This table holds calculated volume per atom and density for 20 crystals of four elements. The method was r2SCAN, and the program was VASP 6.6.1. The column of mean atomic mass needs no calculation. The formula fixes it.

<table>
<tr><th>crystal</th><th>structure</th><th>volume per atom (Å³)</th><th>mean atomic mass (u)</th><th>density (g/cm³)</th></tr>
<tr><td>Hg2PdPt3Te6</td><td>P-3m1</td><td>25.3</td><td>154.87</td><td>10.2</td></tr>
<tr><td>ZrWMo4N6</td><td>P3m1</td><td>10.4</td><td>61.91</td><td>9.9</td></tr>
<tr><td>La2TiZnO6</td><td>R-3</td><td>12.3</td><td>48.71</td><td>6.6</td></tr>
<tr><td>CoNi5Pd2Si8</td><td>Pm</td><td>12.6</td><td>49.37</td><td>6.5</td></tr>
<tr><td>Nb2Cd3Sb3P</td><td>R3m</td><td>26.9</td><td>102.14</td><td>6.3</td></tr>
<tr><td>ZrHfSi2O8</td><td>Immm</td><td>10.2</td><td>37.82</td><td>6.2</td></tr>
<tr><td>BaSrCu4O4</td><td>I-4m2</td><td>15.6</td><td>54.31</td><td>5.8</td></tr>
<tr><td>Y2AlInO6</td><td>R3</td><td>12.0</td><td>41.56</td><td>5.8</td></tr>
<tr><td>BaSrZr2O6</td><td>Fm-3m</td><td>14.6</td><td>50.34</td><td>5.7</td></tr>
<tr><td>YAlIn2N4</td><td>I-42m</td><td>14.6</td><td>50.19</td><td>5.7</td></tr>
<tr><td>MgZn3Cd2O6</td><td>P1</td><td>13.3</td><td>45.10</td><td>5.6</td></tr>
<tr><td>In6Sb2P3N</td><td>P3m1</td><td>26.8</td><td>86.61</td><td>5.4</td></tr>
<tr><td>Y3AgAs2Te2</td><td>P-4m2</td><td>31.8</td><td>97.45</td><td>5.1</td></tr>
<tr><td>Cu2H3IO3</td><td>R-3m</td><td>11.9</td><td>33.89</td><td>4.7</td></tr>
<tr><td>RbSn2As3O12</td><td>R-3</td><td>14.7</td><td>41.09</td><td>4.6</td></tr>
<tr><td>Cs3BiAs2F18</td><td>P-3</td><td>17.4</td><td>45.81</td><td>4.4</td></tr>
<tr><td>Cs2LiLaI6</td><td>Fm-3m</td><td>45.7</td><td>117.31</td><td>4.3</td></tr>
<tr><td>K3NaW2O6</td><td>P-3</td><td>20.4</td><td>50.33</td><td>4.1</td></tr>
<tr><td>Al5InAs5P</td><td>Cm</td><td>23.3</td><td>54.61</td><td>3.9</td></tr>
<tr><td>LiHC2O2</td><td>P-1</td><td>9.7</td><td>10.66</td><td>1.8</td></tr>
</table>

The mean atomic mass and the density show no clear relation in this table. Top of the range in density: Hg2PdPt3Te6, 10.2 g/cm³. Bottom: LiHC2O2, 1.8 g/cm³.